## Maximum shift of a host atom, density of states near the Fermi level and outward shift of the neighbours for a set of point defects in crystals that contain gold

The maximum shift of a host atom, density of states near the Fermi level and outward shift of the neighbours in the following table were computed in VASP with r2SCAN, for 7 point defects in crystals that contain gold.

| crystal | crystal structure | defect | max. shift of a host atom (Å) | DOS within 0.4 eV of the Fermi level (states/eV per atom) | mean outward shift of neighbours (Å) |
|---|---|---|---|---|---|
| Li2AuGe | F-43m | Li-on-Au antisite, cell of 32 atoms | 0.042 | 0.25 | −0.01 |
| ScAu3 | P6_3/mmc | Au-on-Sc antisite, cell of 24 atoms | 0.062 | 0.44 | 0.02 |
| HfAu2 | I4/mmm | Au-on-Hf antisite, cell of 27 atoms | 0.062 | 0.29 | 0.03 |
| MgAu | CsCl type | Au-on-Mg antisite, cell of 32 atoms | 0.074 | 0.25 | 0.07 |
| InAuO2 | R-3m | In-on-Au antisite, cell of 28 atoms | 0.100 | 0.05 | 0.10 |
| Li2CdAu | Heusler | Au-on-Li antisite, cell of 32 atoms | 0.104 | 0.27 | 0.09 |
| Ti3Au | Pm-3n | Ti vacancy, cell of 31 atoms | 0.248 | 1.09 | −0.02 |

The Ti vacancy in Ti3Au has the largest maximum shift of a host atom in the table, 0.248 Å, and the Li-on-Au antisite in Li2AuGe the smallest, 0.042 Å. In this table, the maximum shift of a host atom and the density of states near the Fermi level are not related in any clear way.